Formation energy, elastic constant C13 and mean nearest-neighbour distance across a set of crystals that contain copper

We start from 10 crystals that contain copper. For each of them the table gives the formation energy, elastic constant C13 and mean nearest-neighbour distance, calculated at the PET-OMat-S level with UPET.

```
crystal     structure  formation energy (eV/atom)  C13 (GPa)  mean nearest-neighbour distance (Å)
Al2CuPt          P4mm                       −0.37      102.3                                2.599
MnCuPt           P3m1                       −0.05      101.7                                2.611
NiCuSn         I4/mmm                       −0.11       96.0                                2.562
YZrCu2Ru2        P3m1                       −0.25       94.9                                2.709
Co2CuAg          P3m1                        0.22       81.7                                2.502
CuIrSbAs         P3m1                       −0.07       69.1                                2.596
La2CoCuSb4      P-4m2                       −0.66       51.6                                2.915
Cu2PbPN        P4/mmm                        0.48       43.3                                2.253
Li4CuAuSb2        R3m                       −0.48       24.7                                2.758
AlCuBrN           R3m                        0.03       13.9                                2.060
```

Compare the mean nearest-neighbour distance with the formation energy: where the first is larger, the second is usually lower. The tendency does not hold for MnCuPt and NiCuSn. The mean nearest-neighbour distance of MnCuPt is larger, 2.611 Å against 2.562 Å, but its formation energy, −0.05 eV/atom, is higher than that of NiCuSn, −0.11 eV/atom.

If we take only the 3 crystals that contain antimony, we find a mean formation energy of −0.40 eV/atom, compared with −0.01 eV/atom for all others. Of the crystals in the table, Cu2PbPN has the highest formation energy, 0.48 eV/atom, and La2CoCuSb4 has the lowest, −0.66 eV/atom.